Gap between filled and empty levels and maximum atomic spin moment of phosphorus-doped crystals

This table lists 20 phosphorus-doped crystals. For each one it gives the gap between filled and empty levels and maximum atomic spin moment. All values were calculated with HSE06 in VASP. The structures weren't relaxed with the same method. That was done beforehand with r2SCAN.

| crystal | crystal structure | defect | gap between filled and empty levels (eV) | max. spin moment of an atom (μB) |
|---|---|---|---|---|
| CrBO3 | R-3c | P-doped, cell of 40 atoms | 2.499 | 2.9 |
| LiCrO2 | R-3m | P-doped, cell of 28 atoms | 0.000 | 2.9 |
| MoO2 | fluorite | P-doped, cell of 48 atoms | 0.000 | 1.8 |
| GeNi2O4 | spinel | P-doped, cell of 56 atoms | 0.595 | 1.7 |
| Ni2SiO4 | spinel | P-doped, cell of 56 atoms | 0.000 | 1.7 |
| Al2SiO5 | Pnma | P-doped, cell of 32 atoms | 1.814 | 0.4 |
| Mg2GeO4 | spinel | P-doped, cell of 56 atoms | 0.809 | 0.4 |
| BaAl2O4 | P6_322 | P-doped, cell of 42 atoms | 1.089 | 0.3 |
| TiSn3S8 | R-3m | P-doped, cell of 24 atoms | 1.057 | 0.3 |
| BaZrO3 | cubic perovskite | P-doped, cell of 40 atoms | 1.366 | 0.3 |
| Mg2ZnCdS4 | R3m | P-doped, cell of 32 atoms | 0.000 | 0.3 |
| CsLaS2 | R-3m | P-doped, cell of 28 atoms | 1.168 | 0.3 |
| AlCuO2 | P6_3/mmc | P-doped, cell of 32 atoms | 0.000 | 0.3 |
| MgSe | wurtzite | P-doped, cell of 48 atoms | 1.425 | 0.3 |
| SrS2 | I4/mcm | P-doped, cell of 24 atoms | 0.633 | 0.3 |
| ZnO | zinc blende | P-doped, cell of 32 atoms | 0.000 | 0.3 |
| ZnS | wurtzite | P-doped, cell of 36 atoms | 0.349 | 0.2 |
| Ga2Ag2TeS3 | C2 | P-doped, cell of 32 atoms | 0.000 | 0.2 |
| WTeSe | – | P-doped, sheet, cell of 36 atoms | 0.777 | 0.2 |
| CdHgS2 | R3m | P-doped, cell of 28 atoms | 0.160 | 0.1 |

Now group them. Crystals that contain zinc: 3 of them, mean gap between filled and empty levels 0.116 eV. All the others: mean gap between filled and empty levels 0.788 eV. The gap between filled and empty levels doesn't tell you much about the maximum atomic spin moment here. They aren't related in any clear way.